This table gives the outward shift of the neighbours and defect formation energy of 17 point defects in crystals that contain oxygen. The figures were calculated, using MACE-MPA-0+D3(BJ) within MACE 0.3.16.

| crystal | crystal structure | defect | mean outward shift of neighbours (Å) | defect formation energy (eV) |
|---|---|---|---|---|
| BaP2H4O4 | Ccce | Ba vacancy, cell of 43 atoms | 0.38 | 7.8 |
| TaAlPb2O6 | Pmm2 | O vacancy (site 2 of 5), cell of 39 atoms | 0.26 | 4.7 |
| Tl2O | – | Tl vacancy, sheet, cell of 35 atoms | 0.25 | -0.1 |
| ScAlIn2O6 | P-6m2 | O vacancy (next to 3 Al), cell of 39 atoms | 0.20 | 6.0 |
| SnSiO4 | Cmmm | Sn-on-Si antisite, +0.8% biaxial strain in the (001) plane, cell of 24 atoms | 0.19 | 3.2 |
| In2O3 | Ia-3 | In vacancy (site 1 of 2), cell of 39 atoms | 0.19 | 3.6 |
| MgZnO2 | R-3m | Mg vacancy, −1.6% biaxial strain in the (0001) plane, cell of 27 atoms | 0.16 | 6.5 |
| BaSr2Ti3O9 | P-3m1 | O vacancy (site 1 of 2), cell of 29 atoms | 0.14 | 5.3 |
| TaInO4 | P2/c | In-on-Ta antisite, cell of 24 atoms | 0.14 | 8.4 |
| K6Si2O7 | P2_1/c | K vacancy (site 2 of 3), cell of 29 atoms | 0.14 | 2.2 |
| Hf3TiO8 | C222 | O vacancy (site 2 of 3), cell of 35 atoms | 0.10 | 6.2 |
| Zr3HfO8 | Pmm2 | O vacancy (site 1 of 6), cell of 23 atoms | 0.10 | 6.2 |
| SiGeO4 | P-42_1m | O vacancy (next to 1 Ge and 2 Si), cell of 23 atoms | 0.03 | 5.6 |
| BPO4 | I-4 | P vacancy, cell of 47 atoms | -0.05 | 15.3 |
| SiGeN2O | Cm | Si-on-Ge antisite, cell of 30 atoms | -0.10 | -2.7 |
| YTaSi2O8 | I-4m2 | O vacancy (site 1 of 2), cell of 35 atoms | -0.12 | 5.9 |
| MgZn5O6 | P3m1 | O vacancy (site 4 of 6), cell of 35 atoms | -0.27 | 4.2 |

We find no clear pattern linking the defect formation energy to the outward shift of the neighbours in this set. For the outward shift of the neighbours, the extremes are the Ba vacancy in BaP2H4O4 (0.38 Å) and the O vacancy in MgZn5O6 (-0.27 Å), the former being the largest and the latter the smallest.

All defects considered here are neutral. Their energies are given for atoms exchanged with the pure elements.